For 9 crystals that contain sulfur, we calculated the densities of states near the Fermi level. The calculations used PW91 and were carried out in GPAW 26.7.0. The crystal structures were relaxed beforehand with rev-vdW-DF2. The calculations did not produce the mean atomic mass. It follows from the formula of each crystal.

```json
[
  {"crystal": "TaMoTe3S", "structure": "P3m1", "mean atomic mass (u)": 115.29, "DOS within 0.2 eV of the Fermi level (states/eV per atom)": 0.56},
  {"crystal": "WPbSe2S2", "structure": "P3m1", "mean atomic mass (u)": 102.18, "DOS within 0.2 eV of the Fermi level (states/eV per atom)": 0.60},
  {"crystal": "ReSeS", "structure": "P-3m1", "mean atomic mass (u)": 99.08, "DOS within 0.2 eV of the Fermi level (states/eV per atom)": 0.66},
  {"crystal": "Cd4TeSe2S", "structure": "P4mm", "mean atomic mass (u)": 95.91, "DOS within 0.2 eV of the Fermi level (states/eV per atom)": 0.17},
  {"crystal": "WSnSe2S2", "structure": "P3m1", "mean atomic mass (u)": 87.44, "DOS within 0.2 eV of the Fermi level (states/eV per atom)": 0.24},
  {"crystal": "NbWSeS3", "structure": "P3m1", "mean atomic mass (u)": 75.32, "DOS within 0.2 eV of the Fermi level (states/eV per atom)": 0.46},
  {"crystal": "ReMoS4", "structure": "P-6m2", "mean atomic mass (u)": 68.40, "DOS within 0.2 eV of the Fermi level (states/eV per atom)": 0.62},
  {"crystal": "VWSeS3", "structure": "P3m1", "mean atomic mass (u)": 68.32, "DOS within 0.2 eV of the Fermi level (states/eV per atom)": 0.33},
  {"crystal": "NbSeS", "structure": "P-3m1", "mean atomic mass (u)": 67.98, "DOS within 0.2 eV of the Fermi level (states/eV per atom)": 0.91}
]
```

The density of states near the Fermi level and the mean atomic mass do not follow each other in any obvious way.

Computing a crystal's properties does not show that it can be made. Several of these crystals exist only on paper.